### Table of minimum direct gaps for crystals that contain platinum

We ran PBEsol calculations in GPAW 26.7.0 for 7 crystals that contain platinum. The table shows the resulting minimum direct gaps. Before these calculations, the structures were relaxed with a different method, PBE+D3(BJ). Note the difference: the mean atomic mass is not computed. It is fixed by the formula.

```
crystal    structure  minimum direct gap (eV)  mean atomic mass (u)
HfPtSe2S2         Pm                     0.67                  99.3
PtSnS4          P2/m                     1.00                  73.7
HfPtSe3S          Cm                     0.90                 107.1
HfPtSe2S2       P2/m                     0.61                  99.3
ZrPtS4          P2/m                     0.74                  69.1
PtSnSe2S2       P2/m                     0.54                  89.3
HfPtS4          P2/m                     0.83                  83.6
```

PtSnSe2S2 has the smallest minimum direct gap of all entries. PtSnS4 has the largest minimum direct gap. Knowing the minimum direct gap of a crystal in this table does not help you guess its mean atomic mass.

Some of these crystals are known only on paper. These calculations do not tell us which ones can be made.